## Computed mean nearest-neighbour distance and surface energy of films that contain tantalum

The table lists the mean nearest-neighbour distance and surface energy of 17 films that contain tantalum. All values were calculated with EAM in LAMMPS 22 Jul 2025.

| crystal | crystal structure | film | mean nearest-neighbour distance (Å) | surface energy (J/m²) |
|---|---|---|---|---|
| Ta2W2Mo(010) | Cm | 6.7 Å | 2.72 | 2.286 |
| Ta8Au(110) | I4/mmm | 13.6 Å | 2.83 | 2.132 |
| TaMo(100) | Cmmm | 6.4 Å | 2.74 | 2.493 |
| TaAl3(100) | I4/mmm | 7.7 Å | 2.72 | 1.045 |
| Ta3WMo2(110) | P4/mmm | 4.5 Å | 2.72 | 2.149 |
| Ta2W(100) | Fmmm | 6.4 Å | 2.75 | 2.530 |
| Ti2TaMo3(010) | Cmmm | 6.9 Å | 2.75 | 1.885 |
| TaW5(100) | P2/m | 10.9 Å | 2.69 | 3.179 |
| TaNi3(001) | Pmmn | 9.0 Å | 2.48 | 2.719 |
| Ta2Mo(001) | Fmmm | 13.6 Å | 2.76 | 2.134 |
| Ta2WMo2(100) | C2/m | 6.5 Å | 2.71 | 2.378 |
| TaW2(001) | Fmmm | 20.3 Å | 2.75 | 2.523 |
| Ta2Ni(101) | I4/mcm | 7.7 Å | 2.54 | 2.283 |
| TaCo3(0001) | R-3m | 10.4 Å | 2.54 | 2.038 |
| TaCu(10-10) | R-3m | 4.8 Å | 2.56 | 2.006 |
| Ta3Co2Mo(110) | Fmm2 | 8.5 Å | 2.56 | 2.246 |
| TaMo4(010) | Fmmm | 6.7 Å | 2.72 | 2.144 |

The surface energy ranged from 1.045 J/m² for TaAl3(100) to 3.179 J/m² for TaW5(100). No clear connection between the surface energy and the mean nearest-neighbour distance appeared in these data. The 6 crystals that contain tungsten averaged 2.507 J/m² in surface energy, while all other crystals averaged 2.102 J/m².